# Calculated surface energy and density of states near the Fermi level of films that contain aluminium

The table below lists the surface energy and density of states near the Fermi level of 8 films that contain aluminium, all calculated at the LDA level with VASP 6.6.1.

| crystal | crystal structure | film | surface energy (J/m²) | DOS within 0.2 eV of the Fermi level (states/eV per atom) |
|---|---|---|---|---|
| AlCoW(0001) | P3_112 | 4.3 Å | 2.1 | 0.71 |
| Al5Cu2(010) | P-1 | 11.3 Å | 1.2 | 0.36 |
| TiAl3(100) | I4/mmm | 5.7 Å | 2.1 | 0.85 |
| Al3Ni2(0001) | P-3m1 | 19.7 Å | 1.9 | 0.25 |
| TiAl2(001) | I4_1/amd | 17.9 Å | 1.8 | 0.43 |
| AlAu2(110) | I4/mmm | 7.0 Å | 1.0 | 0.32 |
| Al2GaAsN2(100) | I-4m2 | 8.4 Å | 1.0 | 0.10 |
| AlNi(10-11) | P6/mmm | 7.6 Å | 2.6 | 0.64 |

No crystal in the table exceeds TiAl3(100) in density of states near the Fermi level (0.85 states/eV per atom), and none falls below Al2GaAsN2(100) (0.10 states/eV per atom). The density of states near the Fermi level and the surface energy broadly rise together: where the one is higher, the other is usually higher as well. Compare Al5Cu2(010) with Al3Ni2(0001). With 0.36 states/eV per atom against 0.25 states/eV per atom, Al5Cu2(010) has a higher density of states near the Fermi level, yet its surface energy of 1.2 J/m² is lower than the 1.9 J/m² of Al3Ni2(0001).